### Table of band gap and formation energy for crystals of space group F-43m

Calculations with r2SCAN in the unnamed code gave the band gap and formation energy of 7 crystals of space group F-43m, which are collected in this table.

| crystal | band gap (eV) | formation energy (eV/atom) |
|---|---|---|
| HfSiO4 | 5.348 | -3.2290 |
| TiSiO4 | 4.580 | -3.0922 |
| LiScRhSb | 1.000 | -0.9480 |
| LiYRhSb | 0.864 | -0.9296 |
| LiLuRhSb | 0.774 | -0.9055 |
| TiAlCoRu | 0.155 | -0.7563 |
| LiYbRhSb | 0.000 | -0.7628 |

The band gap ranged from 0.000 eV for LiYbRhSb to 5.348 eV for HfSiO4. Where the formation energy was higher, the band gap was usually smaller. TiAlCoRu and LiYbRhSb went against this. With a formation energy of -0.7563 eV/atom, TiAlCoRu exceeded LiYbRhSb, at -0.7628 eV/atom, yet the band gap of TiAlCoRu was 0.155 eV and thus larger than the 0.000 eV of LiYbRhSb. Not all of the crystals here are known to be makeable. Calculations of this kind did not decide this, and some exist only on paper.